The data set covers 15 films with (11-20) faces. For each crystal it gives band gap, electron affinity and ionisation energy, calculated with PBE+D3 using CP2K 2026.2. Geometries were taken from a PBE relaxation done beforehand.

```
crystal,crystal structure,film,band gap (eV),electron affinity (eV),ionisation energy (eV)
InN(11-20),wurtzite,7.2 Å,0.540,4.839,5.380
AlGaInN3(11-20),P3m1,4.9 Å,0.748,4.359,5.106
CdS(11-20),wurtzite,10.5 Å,1.718,4.339,6.057
CdSnSbP(11-20),R3m,4.4 Å,0.981,4.251,5.232
Al2Ga3As3P2(11-20),R3m,8.0 Å,1.168,4.138,5.306
Al5As4P(11-20),R3m,8.0 Å,1.234,4.113,5.347
Ga4SbAsP2(11-20),R3m,10.2 Å,0.701,4.072,4.773
Zn6Cd2S7O(11-20),–,"8 Å, O at the surface",1.942,4.031,5.973
Zn3CdS4(11-20),–,"8 Å, S at the surface",2.280,3.915,6.195
Ga5SbAs2P2(11-20),R3m,4.1 Å,1.557,3.778,5.335
GaInSbP(11-20),R3m,4.3 Å,1.567,3.700,5.268
Ge5Sn(11-20),P3m1,"4.2 Å, H-capped",1.652,3.382,5.034
CaZn2As2(11-20),P-3m1,4.2 Å,1.528,3.184,4.712
LiMgH3(11-20),R3c,5.0 Å,3.131,2.227,5.358
La2SO2(11-20),P-3m1,4.1 Å,2.799,1.727,4.526
```

The band gap ranges from 0.540 eV for InN(11-20) to 3.131 eV for LiMgH3(11-20). The band gaps mostly run against the electron affinities. A crystal with a larger electron affinity usually has a smaller band gap. Compare Zn6Cd2S7O(11-20) with CaZn2As2(11-20). The electron affinity of Zn6Cd2S7O(11-20), 4.031 eV, is larger than the 3.184 eV of CaZn2As2(11-20). The band gap of Zn6Cd2S7O(11-20), 1.942 eV, is larger than the 1.528 eV of CaZn2As2(11-20). This goes against the tendency. The mean band gap is 2.185 eV for the 4 crystals that contain sulfur. For the remaining crystals it is 1.346 eV.